## Calculated density, formation energy and mean nearest-neighbour distance for crystals that contain titanium

I calculated the density, formation energy and mean nearest-neighbour distance of 10 crystals that contain titanium with LDA, using SIESTA 5.4.2, and the values are collected in the table below. The mean atomic mass I list is simply worked out from the formula of each crystal.

| crystal | density (g/cm³) | mean atomic mass (u) | formation energy (eV/atom) | mean nearest-neighbour distance (Å) |
|---|---|---|---|---|
| TiAlCoCu (Pmm2) | 6.622 | 49 | -0.26 | 2.38 |
| TiC (WC type) | 4.816 | 30 | -0.27 | 2.18 |
| Hf3Ti3Al2Ni (Amm2) | 8.644 | 88 | -0.30 | 2.63 |
| Ti3Sn (P6_3/mmc) | 6.434 | 66 | -0.36 | 2.85 |
| TiW3Te3Se5 (P3m1) | 8.820 | 115 | -0.44 | 2.60 |
| HfTi2MoC4 (C2/m) | 8.404 | 52 | -0.79 | 2.15 |
| TiSe2 (CdI2 type) | 5.598 | 69 | -1.20 | 2.53 |
| Hf4TiNbN6 (P3m1) | 12.104 | 78 | -2.27 | 2.20 |
| TiBiO3 (R3m) | 8.539 | 61 | -2.45 | 2.10 |
| CaZrTiPbO6 (I-4) | 6.563 | 48 | -3.26 | 2.07 |

Hf4TiNbN6 comes out on top in density at 12.104 g/cm³, while TiC sits at the bottom with 4.816 g/cm³. As far as I can see, mean atomic mass and density tend to rise together here. Compare TiSe2 with TiAlCoCu. The mean atomic mass of TiSe2 is 69 u, that of TiAlCoCu 49 u, but the density of TiSe2, 5.598 g/cm³, is lower than that of TiAlCoCu, 6.622 g/cm³. Although the atoms of TiSe2 are heavier than those of TiAlCoCu, each takes up more room (20.35 Å³ against 12.37 Å³), and that is why TiSe2 is the less dense of the two. For the 3 crystals that contain hafnium I get a mean density of 9.717 g/cm³, against 6.770 g/cm³ for all the others.

Whether all these crystals can be made is not something these calculations reveal, and some of them exist only on paper.